The table below lists the defect formation energy and density of states near the Fermi level of 9 oxygen interstitials. I calculated all values with PBEsol in Quantum ESPRESSO 7.5.

| crystal | crystal structure | defect | defect formation energy (eV) | DOS within 0.4 eV of the Fermi level (states/eV per atom) |
|---|---|---|---|---|
| FeNi | R-3m | O interstitial, cell of 33 atoms | −0.1 | 1.04 |
| RhO2 | P4_2/mnm | O interstitial, cell of 25 atoms | 3.1 | 0.55 |
| LaGa2 | Cmmm | O interstitial, −2.4% biaxial strain in the (11-20) plane, cell of 25 atoms | −3.7 | 0.51 |
| Mg | fcc | O interstitial, cell of 28 atoms | −4.0 | 0.47 |
| IrO2 | rutile | O interstitial, cell of 25 atoms | 3.6 | 0.45 |
| Pt3Pb | Cu3Au type | O interstitial, cell of 33 atoms | 1.3 | 0.44 |
| SrGa2 | P6/mmm | O interstitial, cell of 25 atoms | −3.3 | 0.42 |
| ZrWC2 | R-3m | O interstitial, cell of 29 atoms | 1.8 | 0.30 |
| ZrHfN2 | P-6m2 | O interstitial, cell of 37 atoms | −0.6 | 0.25 |

Sorting the table by defect formation energy does not bring the density of states near the Fermi level values into any recognizable order. The density of states near the Fermi level ranges from 0.25 states/eV per atom for the O interstitial in ZrHfN2 up to 1.04 states/eV per atom for the O interstitial in FeNi. All defects here are neutral. Their energies refer to atoms exchanged with the pure elements.